Calculated band gap and formation energy for crystals of space group P1

This memo covers 16 crystals of space group P1. For each one the table gives band gap and formation energy, as calculated with PBEsol in CP2K.

```
crystal	band gap (eV)	formation energy (eV/atom)
MgZn3In6Cd6	0.00	0.05
Ni4Bi3AsP4	0.00	-0.11
Pd5Pt3Se8	0.00	-0.23
MgZnIn3Cd3	0.00	0.02
Pd3Pt5Se8	0.00	-0.21
AlGaAsN	0.00	-0.29
Al2In4B2Sb3As5	0.00	0.07
Pd4Te3SeS4	0.19	-0.24
Si3Ge5SnPb	0.22	0.11
Al2Ga4As3P3	1.26	-0.39
ScAlGa2In4O12	1.49	-2.00
HfSi2Ge2SnN8	1.57	-0.54
K2H4BrCl5O2	2.33	-1.13
Ta2SbAsO8	2.40	-2.24
TiSi2GeN4O2	2.53	-1.44
LaScTaNbO8	3.47	-3.17
```

Sorting by formation energy mostly sorts by band gap in reverse: crystals with a higher formation energy generally show a smaller band gap. Si3Ge5SnPb goes against this: its formation energy is higher than that of Pd5Pt3Se8 (0.11 eV/atom against -0.23 eV/atom), yet its band gap is larger (0.22 eV against 0.00 eV).